Computed values of volume per atom and density for crystals that contain oxygen

Calculations with PBE+D4 in the unnamed plane-wave code gave the volume per atom and density of 8 crystals that contain oxygen, which are collected in this table. The mean atomic mass was taken from the formula and was not calculated.

```
crystal                structure  mean atomic mass (u)  volume per atom (Å³)  density (g/cm³)
NiO                    rock salt                 37.35                   9.1             6.79
Sr2SO                     P4/mmm                 55.82                  22.8             4.07
SiO2                      I4_122                 20.03                  14.8             2.24
Hf2Pd2Se2Br2O3                P1                 85.05                  19.9             7.12
BaTiO3          cubic perovskite                 46.64                  12.8             6.07
SnO                       P4/nmm                 67.35                  17.4             6.41
CO2                        I-42d                 14.67                   7.7             3.16
Cu2O                       Pn-3m                 47.70                  12.8             6.18
```

No crystal in the table had a volume per atom above that of Sr2SO, which was 22.8 Å³, or below that of CO2, which was 7.7 Å³. In most cases, a higher mean atomic mass went with a larger volume per atom. BaTiO3 and SiO2 went against this. With a mean atomic mass of 46.64 u, BaTiO3 exceeded SiO2, at 20.03 u, yet the volume per atom of BaTiO3 was 12.8 Å³ and thus smaller than the 14.8 Å³ of SiO2.